# A look at formation energy, volume per atom, basal-plane product of resistivity and mean free path and Drude plasma energy in crystals of four elements

Calculations with PBEsol, run in Quantum ESPRESSO, supplied the formation energy, volume per atom, basal-plane product of resistivity and mean free path and Drude plasma energy of the 11 crystals of four elements collected in the table below.

```
crystal           formation energy (eV/atom)  volume per atom (Å³)  basal-plane product of resistivity and mean free path (×10⁻¹⁶ Ω m²)  Drude plasma energy (eV)
AlWAsC (P3m1)                           0.36                15.835                                                                12.87                     6.601
Zr2HfC2N (P3m1)                        -1.34                12.298                                                                13.29                     5.214
TaAlRhRu (P4mm)                        -0.66                14.355                                                                10.98                     4.960
VWMoC (P3m1)                            0.18                12.784                                                                 6.01                     4.575
Al3NiCuIr (P4mm)                       -0.61                12.645                                                                14.10                     4.503
ZrHfSiN3 (I4mm)                        -1.25                10.575                                                                15.03                     4.400
Zr2MoC2N (P3m1)                        -0.86                11.574                                                                14.33                     3.448
GaInSbN (R3m)                           0.10                21.355                                                                28.86                     3.005
TiAlCoIr (P4mm)                        -0.72                13.039                                                                12.92                     2.942
TiTaVC2 (R3m)                          -0.65                11.337                                                                17.25                     2.648
Nb2WCN2 (P3m1)                         -0.92                10.560                                                                28.96                     1.996
```

The basal-plane product of resistivity and mean free path spans a range from 6.01 ×10⁻¹⁶ Ω m² for VWMoC up to 28.96 ×10⁻¹⁶ Ω m² for Nb2WCN2. The Drude plasma energy and the basal-plane product of resistivity and mean free path tend to pull in opposite directions: where the Drude plasma energy is higher, the basal-plane product of resistivity and mean free path is usually smaller. The comparison between ZrHfSiN3 and TiAlCoIr breaks the pattern. The Drude plasma energy is 4.400 eV for ZrHfSiN3 and 2.942 eV for TiAlCoIr, but the basal-plane product of resistivity and mean free path of ZrHfSiN3, 15.03 ×10⁻¹⁶ Ω m², is larger than the 12.92 ×10⁻¹⁶ Ω m² found for TiAlCoIr. A second exception involves AlWAsC and VWMoC: AlWAsC has the higher Drude plasma energy, 6.601 eV against 4.575 eV, yet its basal-plane product of resistivity and mean free path is larger, at 12.87 ×10⁻¹⁶ Ω m² compared with 6.01 ×10⁻¹⁶ Ω m² for VWMoC. Taken as a group, the 5 crystals that contain nitrogen reach an average basal-plane product of resistivity and mean free path of 20.09 ×10⁻¹⁶ Ω m², whereas the rest average 12.36 ×10⁻¹⁶ Ω m².